The following table collects calculated values of the elastic constant C13 and volume per atom for 7 crystals that contain gallium. Each value was obtained with r2SCAN, as implemented in VASP.

| crystal | structure | C13 (GPa) | volume per atom (Å³) |
|---|---|---|---|
| AlGaInSb3 | P3m1 | 27 | 31.18 |
| GaInBi2 | P-4m2 | 30 | 35.26 |
| GaInSb2 | P-4m2 | 35 | 32.00 |
| GaAlP2 | P3m1 | 40 | 20.39 |
| GaAgHg2S4 | I-42m | 56 | 23.77 |
| Ga2CuAgO4 | P-6m2 | 93 | 11.50 |
| Al4GaCo5 | P4/mmm | 134 | 11.28 |

The volume per atom ranges from 11.28 Å³ for Al4GaCo5 to 35.26 Å³ for GaInBi2. The table shows a tendency for the elastic constant C13 to decrease as the volume per atom increases. GaInBi2 and AlGaInSb3 run against this tendency. GaInBi2 has the larger volume per atom (35.26 Å³ against 31.18 Å³), yet its elastic constant C13 is higher (30 GPa against 27 GPa). Averaged over the 3 crystals that contain indium, the volume per atom is 32.81 Å³. The remaining crystals average 16.73 Å³.